For 16 crystals that contain sulfur, band gap, formation energy and mean nearest-neighbour distance were calculated with LDA using GPAW and are tabulated below. The mean atomic mass is not calculated but follows from the formula.

| crystal | structure | band gap (eV) | formation energy (eV/atom) | mean atomic mass (u) | mean nearest-neighbour distance (Å) |
|---|---|---|---|---|---|
| CuCSN | P6_3mc | 1.7 | 0.1034 | 30.41 | 1.4592 |
| SbAsTe2S | R3m | 0.3 | -0.1494 | 96.79 | 2.8019 |
| CuSiSbS | R3m | 0.2 | -0.2059 | 61.36 | 2.2723 |
| SiSeS | Pc | 2.1 | -0.5543 | 46.37 | 2.1815 |
| Ni3S2 | R32 | 0.0 | -0.5626 | 48.04 | 2.1941 |
| Pb3SeS2 | P-3m1 | 0.0 | -0.5839 | 127.45 | 2.9372 |
| Zn4TeSe2S | Pm | 0.7 | -0.6233 | 72.39 | 2.3685 |
| Cd4SeS3 | P3m1 | 0.7 | -0.6488 | 78.10 | 2.5027 |
| Zn4TeSeS2 | P3m1 | 0.4 | -0.6665 | 66.53 | 2.3533 |
| NbSnS4 | P-6m2 | 0.0 | -0.7157 | 56.64 | 2.5131 |
| Al2SeS | P3m1 | 1.1 | -0.8126 | 41.25 | 2.3649 |
| MgSnSeS | R3m | 0.3 | -0.8930 | 63.51 | 2.7140 |
| Sc2GeTe3S | Imm2 | 0.0 | -0.9434 | 82.49 | 2.7108 |
| TiMoSe2S2 | P3m1 | 0.0 | -1.0369 | 60.98 | 2.4268 |
| MgZn3S4 | P3m1 | 2.3 | -1.0490 | 43.59 | 2.3024 |
| ZrSiS | P4/nmm | 0.0 | -1.4301 | 50.46 | 2.5673 |

In most cases a crystal with a larger mean nearest-neighbour distance also has a higher mean atomic mass. Compared with Zn4TeSeS2, ZrSiS has the larger mean nearest-neighbour distance (2.5673 Å against 2.3533 Å), yet its mean atomic mass of 50.46 u is lower than the 66.53 u of Zn4TeSeS2.

The tendency fails for NbSnS4 and Zn4TeSe2S too: although the mean nearest-neighbour distance of NbSnS4 (2.5131 Å) is larger than that of Zn4TeSe2S (2.3685 Å), its mean atomic mass (56.64 u) is lower than that of Zn4TeSe2S (72.39 u). The mean nearest-neighbour distance is largest for Pb3SeS2 (2.9372 Å) and smallest for CuCSN (1.4592 Å).